### Poisson's ratio, shear modulus, minimum optical phonon frequency and formation energy calculated for crystals of space group P3m1 that contain nitrogen

We calculated the Poisson's ratio, shear modulus, minimum optical phonon frequency and formation energy of 6 crystals of space group P3m1 that contain nitrogen with PET-OMAD-S in UPET 0.3.1. The results are collected in the table.

```
crystal   Poisson's ratio  shear modulus (GPa)  min. optical phonon at Γ (cm⁻¹)  formation energy (eV/atom)
Ta2WMoN4             0.23                222.8                           100.77                      -0.903
Ta2NbCN2             0.25                177.6                           108.20                      -1.033
HfTiTaN3             0.29                135.9                           107.00                      -1.668
GaBPN                0.22                109.5                           150.69                      -0.480
TaWN                 0.36                 90.6                            82.64                      -0.529
In3AsPN              0.33                 27.6                            37.14                       0.035
```

The highest minimum optical phonon frequency belongs to GaBPN (150.69 cm⁻¹). The lowest belongs to In3AsPN (37.14 cm⁻¹). The minimum optical phonon frequency and the Poisson's ratio tend to run in opposite directions: a higher minimum optical phonon frequency usually comes with a lower Poisson's ratio. Ta2NbCN2 does not follow this tendency: its minimum optical phonon frequency is higher than that of Ta2WMoN4 (108.20 cm⁻¹ compared with 100.77 cm⁻¹), yet its Poisson's ratio is higher (0.25 compared with 0.23).

Calculations of this kind cannot tell whether each of these crystals can be prepared, and some of them exist only on paper.